**A comparison of density and mean nearest-neighbour distance across crystals that contain nitrogen**

Calculations with PET-OMat-S, performed in UPET 0.3.1, provide the density and mean nearest-neighbour distance of the 10 crystals that contain nitrogen gathered in the following table. The mean atomic mass simply reflects the formula of each crystal and is not a calculated result.

| crystal | structure | density (g/cm³) | mean atomic mass (u) | mean nearest-neighbour distance (Å) |
|---|---|---|---|---|
| Co8GeN | P-42m | 7.6 | 56 | 2.08 |
| GaInN2 | Pmmn | 6.6 | 53 | 2.00 |
| Ga5As4N | Imm2 | 5.3 | 66 | 2.29 |
| Mg2SiSnN4 | Pc | 4.2 | 31 | 1.92 |
| NdN | rock salt | 7.6 | 79 | 2.58 |
| Al5In3P4N4 | Cm | 4.0 | 41 | 2.11 |
| AlAs2N3 | R3 | 4.4 | 36 | 1.91 |
| YScAl2N4 | Pmmm | 4.5 | 30 | 2.20 |
| Ti3CN2 | P2_1/m | 5.2 | 31 | 2.12 |
| Sc4InB2N7 | Cm | 4.2 | 30 | 1.87 |

- For the 3 entries that contain aluminium, the mean density comes to 4.3 g/cm³. The other entries average 5.8 g/cm³.
- Crystals with a higher mean atomic mass tend to have a higher density as well.
- Among the departures from this tendency is Al5In3P4N4. Its mean atomic mass of 41 u exceeds the 30 u of YScAl2N4, whereas its density (4.0 g/cm³) is lower than the 4.5 g/cm³ found for YScAl2N4.
- Comparing Al5In3P4N4 with YScAl2N4, the heavier atoms of Al5In3P4N4 would by themselves raise its density. Its volume per atom of 16.907 Å³, however, exceeds the 11.191 Å³ of YScAl2N4, and since density is the ratio of mass to volume, Al5In3P4N4 ends up the less dense.